Crystals that contain iodine: maximum zone-centre phonon frequency without LO shift, mean nearest-neighbour distance and density

The following table holds calculated maximum zone-centre phonon frequency without LO shift, mean nearest-neighbour distance and density for 6 crystals that contain iodine. CP2K was used with revPBE+D3(BJ) for all of them.

| crystal | max. phonon at Γ, no LO shift (cm⁻¹) | mean nearest-neighbour distance (Å) | density (g/cm³) |
|---|---|---|---|
| TlBiI4 (Cmmm) | 125 | 3.13 | 5.4 |
| TlAsI4 (Cmmm) | 179 | 2.95 | 5.3 |
| AgIO4 (I-42m) | 695 | 1.96 | 5.0 |
| TlPI4 (Cmmm) | 254 | 2.88 | 5.2 |
| Ba2SbI (P4/mmm) | 118 | 3.47 | 5.0 |
| TlSbI4 (Cmmm) | 149 | 3.08 | 5.1 |

The order by mean nearest-neighbour distance is exactly the reverse of the order by maximum zone-centre phonon frequency without LO shift. The highest maximum zone-centre phonon frequency without LO shift in the table belongs to AgIO4, at 695 cm⁻¹. The lowest belongs to Ba2SbI, at 118 cm⁻¹.